The table lists density of states near the Fermi level and maximum atomic spin moment for 6 point defects in crystals that contain aluminium, calculated with PBEsol+SOC in VASP 6.6.1. Structural relaxation preceded these calculations and was done with r2SCAN.

```
crystal,crystal structure,defect,DOS within 0.4 eV of the Fermi level (states/eV per atom),max. spin moment of an atom (μB)
TaAl3,I4/mmm,"Fe-doped, cell of 36 atoms",0.3,2.61
TiAlCu2,Heusler,25% V,0.6,1.62
Al2NiO4,spinel,"Sn-doped, cell of 56 atoms",0.4,1.52
AlNi,CsCl type,"Ti-doped, cell of 32 atoms",0.5,0.62
AlRu,CsCl type,"Ir-doped, cell of 32 atoms",0.8,0.28
Al3Fe2,I4/mmm,"Al-on-Fe antisite, cell of 25 atoms",0.6,0.00
```

- Where the maximum atomic spin moment is larger, the density of states near the Fermi level is mostly lower.
- The trend does not hold for TiAlCu2 with 25% V and Ti-doped AlNi. With 1.62 μB against 0.62 μB, the maximum atomic spin moment of TiAlCu2 with 25% V is larger, while its density of states near the Fermi level, 0.6 states/eV per atom against 0.5 states/eV per atom, is higher.
- The maximum atomic spin moment is largest for Fe-doped TaAl3, at 2.61 μB, and smallest for the Al-on-Fe antisite in Al3Fe2, at 0.00 μB.